# Results for films that contain tin: work function and density of states near the Fermi level

The following table covers 16 films that contain tin. It shows their calculated work function and density of states near the Fermi level, obtained with LDA in CP2K.

<table>
<tr><th>crystal</th><th>crystal structure</th><th>film</th><th>work function (eV)</th><th>DOS within 0.2 eV of the Fermi level (states/eV per atom)</th></tr>
<tr><td>Cu3Sn(0001)</td><td>P6_3/mmc</td><td>8.4 Å</td><td>5.00</td><td>0.27</td></tr>
<tr><td>SiSn2(110)</td><td>–</td><td>12 Å, Si at the surface</td><td>4.92</td><td>0.73</td></tr>
<tr><td>Ag3Sn(100)</td><td>Pmmn</td><td>9.6 Å</td><td>4.85</td><td>0.26</td></tr>
<tr><td>Ni3CuSn2(001)</td><td>–</td><td>13 Å, Sn at the surface</td><td>4.60</td><td>0.70</td></tr>
<tr><td>Ni3Sn2Sb2(001)</td><td>C2/m</td><td>15.3 Å</td><td>4.60</td><td>0.50</td></tr>
<tr><td>CdSnTe2(11-20)</td><td>R-3m</td><td>8.7 Å</td><td>4.59</td><td>0.13</td></tr>
<tr><td>GeSn2(110)</td><td>–</td><td>12 Å, Ge at the surface</td><td>4.58</td><td>0.70</td></tr>
<tr><td>Ni3CuSiSn(001)</td><td>–</td><td>13 Å, Si at the surface</td><td>4.56</td><td>0.54</td></tr>
<tr><td>NiSn(001)</td><td>Pnma</td><td>8.7 Å</td><td>4.47</td><td>0.58</td></tr>
<tr><td>GeSn(001)</td><td>Pmma</td><td>18.5 Å, H-capped</td><td>4.45</td><td>0.05</td></tr>
<tr><td>Si2Sn(110)</td><td>I4_1/amd</td><td>5.2 Å</td><td>4.41</td><td>0.55</td></tr>
<tr><td>Co2Sn3Bi(101)</td><td>–</td><td>8 Å, Bi at the surface</td><td>4.38</td><td>0.83</td></tr>
<tr><td>CdNiSnPb(10-10)</td><td>–</td><td>7 Å, Pb at the surface</td><td>4.21</td><td>0.68</td></tr>
<tr><td>InSn2(110)</td><td>–</td><td>12 Å, In at the surface</td><td>4.13</td><td>0.58</td></tr>
<tr><td>SnC(11-20)</td><td>R-3m</td><td>3.5 Å</td><td>4.05</td><td>0.48</td></tr>
<tr><td>Sc2Ni2Sn(100)</td><td>P4/mbm</td><td>7.0 Å</td><td>3.64</td><td>0.71</td></tr>
</table>

For the work function, the two ends of the range are Cu3Sn(0001) and Sc2Ni2Sn(100). Cu3Sn(0001) sits at the top with 5.00 eV, and Sc2Ni2Sn(100) sits at the bottom with 3.64 eV. Knowing the work function of a crystal here tells us little about its density of states near the Fermi level. The two are not clearly related. Averaged over the 3 crystals that contain copper, the work function is 4.72 eV. Averaged over all other crystals, it is 4.41 eV. CdSnTe2(11-20) and GeSn2(110) have nearly the same work function, 4.59 eV and 4.58 eV. Their values of density of states near the Fermi level, however, differ clearly: 0.13 states/eV per atom against 0.70 states/eV per atom.